### Films that contain palladium compared by mean nearest-neighbour distance and density of states near the Fermi level

Below you'll find mean nearest-neighbour distance and density of states near the Fermi level for 7 films that contain palladium. These are calculated values (r2SCAN, run in VASP 6.6.1).

```
crystal	crystal structure	film	mean nearest-neighbour distance (Å)	DOS within 0.2 eV of the Fermi level (states/eV per atom)
Pd4S(100)	P-42_1c	10.2 Å	2.309	0.79
PdPtSi(010)	Amm2	14.9 Å	2.406	0.25
TiPdSi2(010)	P2_1/m	3.5 Å	2.437	0.69
PdSn4(110)	Ccce	5.6 Å	2.695	0.36
InPd2(100)	Pnma	11.3 Å	2.709	0.39
In3Pd2(11-20)	P-3m1	9.1 Å	2.733	0.38
Lu2InPd2(100)	P4/mbm	11.4 Å	2.821	0.54
```

Of all the crystals listed, Lu2InPd2(100) has the largest mean nearest-neighbour distance and Pd4S(100) the smallest mean nearest-neighbour distance: 2.821 Å and 2.309 Å, respectively. The mean nearest-neighbour distance and the density of states near the Fermi level don't appear to be related in any obvious way here.